# Mean nearest-neighbour distance, minimum direct gap and formation energy for a set of crystals of space group P3m1

This table lists the mean nearest-neighbour distance, minimum direct gap and formation energy of 10 crystals of space group P3m1, which I calculated with PW91 in GPAW 26.7.0.

```
crystal   mean nearest-neighbour distance (Å)  minimum direct gap (eV)  formation energy (eV/atom)
YScAlN3                                2.2264                      1.6                     −1.5023
ScAlGaN3                               2.1258                      2.1                     −1.0167
AlGa2P3                                2.3896                      1.7                     −0.5077
LaYO3                                  2.3260                      4.5                     −3.4959
ZrSiC2                                 1.9904                      0.8                     −0.0984
GaInN2                                 2.0448                      0.2                     −0.1116
ScGaAsP                                2.4724                      0.9                     −0.6416
YAlO3                                  1.9589                      2.9                     −3.0653
GaAlN2                                 1.9262                      2.6                     −0.9176
LuYO3                                  2.2501                      4.1                     −3.5417
```

I find the largest minimum direct gap for LaYO3 (4.5 eV) and the smallest minimum direct gap for GaInN2 (0.2 eV). Crystals with a higher formation energy mostly have a smaller minimum direct gap. This does not hold for GaAlN2 and YScAlN3: GaAlN2 has the higher formation energy of the two, −0.9176 eV/atom against −1.5023 eV/atom, and still the larger minimum direct gap, 2.6 eV against 1.6 eV. I split the table into the 3 crystals that contain oxygen and the others. The mean minimum direct gap is 3.8 eV for the first group and 1.4 eV for the second.